### Single layers: minimum direct gap and electron affinity

For 11 single layers, the minimum direct gap and electron affinity listed here come from calculations with LDA, carried out in ABINIT. These calculations started from structures already relaxed with PBE.

```
crystal,minimum direct gap (eV),electron affinity (eV)
CdGeCl6,2.42,5.53
CdSnCl6,2.83,5.34
PtSnS4,1.63,5.17
CrS2,0.96,5.15
InSe,1.32,4.93
PbI2,2.70,4.33
SnI2,2.33,4.33
CdI2,2.49,4.29
InI,2.04,3.13
InBr,2.30,3.05
InCl,2.67,2.86
```

Knowing the electron affinity of a crystal here says little about its minimum direct gap, as the two do not follow each other in any clear way. Among the 3 entries that contain chlorine, the mean minimum direct gap is 2.64 eV, while for the others it is 1.97 eV.